Table of Debye temperature and bulk modulus for crystals of space group Pm-3m

Below are Debye temperature and bulk modulus of 19 crystals of space group Pm-3m. All values were calculated with PBEsol using the unnamed plane-wave code.

| crystal | elastic Debye temperature (K) | bulk modulus (GPa) |
|---|---|---|
| Cd8Cu3Pt | 127.48 | 77.1 |
| Cd8CuPt3 | 134.33 | 88.2 |
| Cs3RbH4 | 159.84 | 10.6 |
| CdPb3Te4 | 179.95 | 46.4 |
| CsRb3H4 | 184.23 | 11.7 |
| In4SeS3 | 191.02 | 64.1 |
| Cd3PbTe4 | 191.72 | 52.2 |
| La3YO | 248.91 | 57.8 |
| CsK3F4 | 257.43 | 29.7 |
| SrPb3O4 | 279.08 | 99.0 |
| Sr3PbO4 | 370.10 | 96.1 |
| Ca3PbF8 | 375.77 | 82.8 |
| Ti3CdN | 513.25 | 170.1 |
| ThY3N4 | 513.25 | 178.3 |
| Sc3GaO | 529.32 | 114.4 |
| Zr4CN3 | 691.41 | 262.7 |
| Sc3InN4 | 735.75 | 203.7 |
| VBe3O4 | 889.62 | 227.4 |
| Ti3NbC4 | 893.13 | 283.2 |

Ti3NbC4 has the highest bulk modulus in the table, 283.2 GPa, and Cs3RbH4 the lowest, 10.6 GPa. The Debye temperature and the bulk modulus tend to increase together across the table. Compare CsK3F4 with Cd8CuPt3: Debye temperature 257.43 K and 134.33 K, bulk modulus 29.7 GPa and 88.2 GPa. Here the higher Debye temperature comes with the lower bulk modulus. Mean bulk modulus: 203.7 GPa for the 4 entries that contain nitrogen, 89.4 GPa for the rest.